# Calculated mean nearest-neighbour distance and density of crystals that contain antimony

Below are the mean nearest-neighbour distance and density of 8 crystals that contain antimony. All values come from calculations with PBEsol in VASP.

```
crystal	structure	mean nearest-neighbour distance (Å)	density (g/cm³)
Al2SbP3	P3m1	2.4045	3.193
Ga3In2Sb5	R3m	2.6820	5.612
AlGa2Sb4As	P-4m2	2.6765	5.022
Ge2Sb2Te3Se2	Cm	2.7464	6.098
Ga4SbAs2P3	R3m	2.4078	4.648
Sb2Te3	Immm	3.0743	6.797
Al2Sb4As3N3	P3m1	2.3379	5.409
In6Sb5N	P31m	2.5376	5.976
```

- The density ranges from 3.193 g/cm³ for Al2SbP3 to 6.797 g/cm³ for Sb2Te3.
- The mean nearest-neighbour distance and the density tend to rise together: crystals with a larger mean nearest-neighbour distance mostly show a higher density.
- With a mean nearest-neighbour distance of 2.4078 Å, Ga4SbAs2P3 exceeds Al2Sb4As3N3 (2.3379 Å) in this respect, yet the density of Ga4SbAs2P3, 4.648 g/cm³, is lower than that of Al2Sb4As3N3, 5.409 g/cm³.
- On average, the density is 4.541 g/cm³ for the 3 crystals that contain aluminium and 5.826 g/cm³ for the rest.
- With a mean nearest-neighbour distance of 2.4045 Å for Al2SbP3 and 2.4078 Å for Ga4SbAs2P3, the two are almost alike in this respect, while their densities of 3.193 g/cm³ and 4.648 g/cm³ differ clearly.